The following table gives the densities of states near the Fermi level of 11 crystals of space group P-3m1 that contain nitrogen. The values are results of LAK calculations carried out in VASP. Before these calculations, all structures were relaxed with PBEsol. The column of mean atomic mass derives from the formula alone, not from the calculations.

```
crystal	mean atomic mass (u)	DOS within 0.2 eV of the Fermi level (states/eV per atom)
Hf2TiC2N	73.8	0.16
TaNb2N3	68.1	0.41
HfNb2N3	67.7	0.41
Ti2MoN3	39.0	0.48
Ta4CN3	97.2	0.28
WMoN2	77.0	0.42
ZrCrN2	42.8	0.23
TaMoN2	76.2	0.39
Zr3CN2	52.3	0.28
Nb4CN3	53.2	0.34
Hf2MoN3	82.5	0.43
```

Whether the mean atomic mass is high or low tells little about the density of states near the Fermi level of these crystals. The highest density of states near the Fermi level belongs to Ti2MoN3 (0.48 states/eV per atom) and the lowest to Hf2TiC2N (0.16 states/eV per atom). A mean density of states near the Fermi level of 0.27 states/eV per atom is found for the 4 crystals that contain carbon, and of 0.40 states/eV per atom for the rest.